This table presents the volume per atom, net spin moment per atom and formation energy of 6 crystals of space group F-43m that contain oxygen. The values were computed with PBE using CP2K. The mean atomic mass is obtained from the formula, not from the computational results.

| crystal | volume per atom (Å³) | mean atomic mass (u) | net moment per atom (μB) | formation energy (eV/atom) |
|---|---|---|---|---|
| BaSrHfRuO6 | 13.63 | 60.1 | 0.20 | -2.60 |
| BaSrTiRuO6 | 12.85 | 47.0 | 0.20 | -2.46 |
| BaSrNiWO6 | 13.09 | 56.3 | 0.20 | -2.36 |
| CaZrRuPbO6 | 13.31 | 53.6 | 0.20 | -2.05 |
| BaSrFeBiO6 | 14.59 | 58.6 | 0.30 | -1.83 |
| BaFePbBiO6 | 14.67 | 70.5 | 0.30 | -1.43 |

The volume per atom is largest for BaFePbBiO6, with 14.67 Å³, and smallest for BaSrTiRuO6, with 12.85 Å³. A larger volume per atom is usually accompanied by a higher mean atomic mass in this table. Not every pair follows the trend. CaZrRuPbO6, whose volume per atom is larger than that of BaSrNiWO6 (13.31 Å³ versus 13.09 Å³), has a mean atomic mass of 53.6 u, which is lower than the 56.3 u found for BaSrNiWO6. For the 3 crystals that contain ruthenium, the volume per atom averages 13.26 Å³. The other crystals have a mean value of 14.12 Å³.

The calculations say nothing about whether all of these crystals can be prepared, and some of them have so far existed only on paper.